**Change in volume per atom, distance to the site's neighbours and density of states near the Fermi level for a set of point defects in crystals that contain gallium**

In this exercise we examine 13 point defects in crystals that contain gallium. The table reports their change in volume per atom, distance to the site's neighbours and density of states near the Fermi level, each calculated with PBEsol as implemented in VASP.

| crystal | crystal structure | defect | change in volume (%) | mean distance to neighbours (Å) | DOS within 0.4 eV of the Fermi level (states/eV per atom) |
|---|---|---|---|---|---|
| MnGaCo2 | Heusler | Ge-doped, cell of 32 atoms | 0.10 | 2.42 | 0.6 |
| AlGa2AsN2 | P3m1 | Cd-doped, cell of 24 atoms | 3.14 | 2.25 | 0.1 |
| Ti2Ga2GeSn | P4mm | Cd-doped, cell of 24 atoms | -0.72 | 2.82 | 0.6 |
| GaRu | P4/mmm | 6.25% In, −1.5% biaxial strain in the (001) plane | 1.02 | 2.66 | 0.8 |
| Ti5Ga4 | P6_3/mcm | 10% Hf | 1.92 | 2.93 | 1.0 |
| Cr3Ga | Pm-3n | Zn-doped, cell of 32 atoms | -0.14 | 2.53 | 0.7 |
| TaGaP | P-62m | 16.7% As | 2.00 | 2.67 | 0.5 |
| GaCuS2 | R-3m | Ge-doped, cell of 28 atoms | 0.40 | 2.54 | 0.4 |
| Ga2SbP | R3m | 12.5% Cd | 1.38 | 2.62 | 0.2 |
| GaIn2Te2Se | P3m1 | Cd-doped, cell of 24 atoms | 0.52 | 2.93 | 0.4 |
| SrGaAg2 | R-3m | 12.5% Ca | -1.11 | 3.46 | 0.5 |
| SrGa4 | I4/mmm | 2.78% Cd | 0.78 | 2.70 | 0.3 |
| Ga3AsPN | Cm | 16.7% S | -0.24 | 2.44 | 0.1 |

The change in volume per atom is largest for Cd-doped AlGa2AsN2, which reaches 3.14 %, and smallest for SrGaAg2 with 12.5% Ca, which has -1.11 %. No consistent connection between the change in volume per atom and the distance to the site's neighbours can be discerned in these data.